## Table of shear modulus and bulk modulus for crystals that contain chlorine

The table lists shear modulus and bulk modulus for 13 crystals that contain chlorine. I calculated every value with r2SCAN, running VASP.

| crystal | shear modulus (GPa) | bulk modulus (GPa) |
|---|---|---|
| Cs2ReCl6 (Fm-3m) | 7.23 | 13.27 |
| K2ICl (P4/mmm) | 7.85 | 14.57 |
| K4ICl3 (Pm-3m) | 8.90 | 16.47 |
| Cs2BrCl (Heusler) | 9.37 | 17.02 |
| CuCl (zinc blende) | 9.72 | 57.04 |
| CsSnCl3 (cubic perovskite) | 11.03 | 26.16 |
| Mg4AsBr4Cl (P-6) | 11.10 | 32.52 |
| CsCl (CsCl type) | 11.18 | 18.73 |
| Mg4AsCl5 (P-62m) | 11.30 | 36.89 |
| CsHgCl3 (cubic perovskite) | 13.05 | 34.44 |
| CsGeI2Cl (P4/mmm) | 13.81 | 23.31 |
| LuBi2ClO4 (P4/mmm) | 44.28 | 81.60 |
| ThNCl (P4/nmm) | 44.74 | 89.98 |

There is a tendency for a higher shear modulus to come with a higher bulk modulus. Compare CsGeI2Cl with CuCl. The shear modulus of CsGeI2Cl is higher (13.81 GPa against 9.72 GPa), and still its bulk modulus of 23.31 GPa is lower than that of CuCl, which is 57.04 GPa.